This table contains 9 crystals that contain sulfur together with their volume per atom and formation energy, each calculated with PBEsol as implemented in VASP 6.6.1.

\begin{tabular}{lrr}
\hline
crystal & volume per atom (Å³) & formation energy (eV/atom) \\
\hline
Ge3SnSe2S6 (P1) & 25.374 & -0.3059 \\
Cd5HgS6 (Pm) & 24.921 & -0.5442 \\
Mg2ZnCdSeS3 (Amm2) & 23.010 & -0.9927 \\
Li2NbBiS6 (R-3) & 20.509 & -0.5893 \\
Be3Hg2Se3S2 (R3m) & 20.032 & -0.4840 \\
Zn6BeHgS8 (P3m1) & 19.294 & -0.7296 \\
NiMo6S8 (R-3) & 16.985 & -0.6779 \\
ZrHfSiGeS2 (P-4m2) & 16.689 & -1.2592 \\
TiS (NiAs type) & 14.288 & -1.5890 \\
\hline
\end{tabular}

The formation energy tends to increase with the volume per atom: crystals whose volume per atom is larger mostly have a higher formation energy. Compared with Be3Hg2Se3S2, Mg2ZnCdSeS3 has a larger volume per atom (23.010 Å³ against 20.032 Å³) and nevertheless a lower formation energy (-0.9927 eV/atom against -0.4840 eV/atom). A similar volume per atom does not imply a similar formation energy, as seen for NiMo6S8 (16.985 Å³, -0.6779 eV/atom) and ZrHfSiGeS2 (16.689 Å³, -1.2592 eV/atom). Averaged over the 3 crystals that contain selenium, the volume per atom is 22.805 Å³, while the other crystals give a mean of 18.781 Å³.